## Results for crystals of space group Amm2, band gaps

For 8 crystals of space group Amm2, the band gaps were computed with LDA (VWN) in FLEUR. The table shows them. The crystal structures had been relaxed with rev-vdW-DF2 before these calculations. The mean atomic mass in the table is not a calculated result. It follows from the formula.

| crystal | band gap (eV) | mean atomic mass (u) |
|---|---|---|
| Tl2ICl | 1.4 | 143 |
| Pb8Se7S | 0.2 | 140 |
| Pb2SeS | 0.6 | 131 |
| Zr2Pb2Te3Se3 | 0.0 | 122 |
| In2IBr | 1.1 | 109 |
| In2ICl | 0.9 | 98 |
| Sr2Zr2Te3Se3 | 0.0 | 98 |
| InAgBrCl | 0.9 | 85 |

For this set, the mean atomic mass and the band gap appear unrelated. Split the table by whether the crystals contain selenium: the 4 that do average 0.2 eV in band gap, the others 1.1 eV.